Here we look at 11 crystals of space group R3m that contain nitrogen. For each one, the table gives the bulk modulus and volume per atom, calculated with MACE-MPA-0 using MACE.

| crystal | bulk modulus (GPa) | volume per atom (Å³) |
|---|---|---|
| In5AsP3N | 69.07 | 24.9 |
| In5P4N | 71.30 | 24.4 |
| Ga7As3PN3 | 75.41 | 17.9 |
| InBAsN | 71.37 | 15.4 |
| ZrNbSiN | 123.29 | 14.8 |
| ZrTaSiN | 129.06 | 14.7 |
| ZrVSiN | 124.48 | 13.6 |
| Ti3NbCN3 | 270.13 | 10.0 |
| HfTi2V2N5 | 239.09 | 9.7 |
| Ti2NbVN4 | 253.70 | 9.7 |
| HfV4CN4 | 251.24 | 9.4 |

Of all the crystals in the table, Ti3NbCN3 has the highest bulk modulus, at 270.13 GPa, and In5AsP3N has the lowest bulk modulus, at 69.07 GPa. In this table, a higher bulk modulus mostly comes with a smaller volume per atom. We should read this as a tendency, since not every pair of crystals follows it. Ti3NbCN3 does not follow this pattern. Its bulk modulus of 270.13 GPa is higher than the 251.24 GPa of HfV4CN4, yet its volume per atom, 10.0 Å³, is larger than that of HfV4CN4 (9.4 Å³). We might expect a steady trend when one element moves down its group. In ZrVSiN 124.48 GPa, ZrNbSiN 123.29 GPa, ZrTaSiN 129.06 GPa, however, the bulk modulus goes up at some steps and down at others. In5P4N and InBAsN have nearly the same bulk modulus, 71.30 GPa and 71.37 GPa, but their volume per atom differs clearly: 24.4 Å³ against 15.4 Å³. We should add that whether every one of these crystals can be made is not something these calculations reveal. Some of them are only on paper.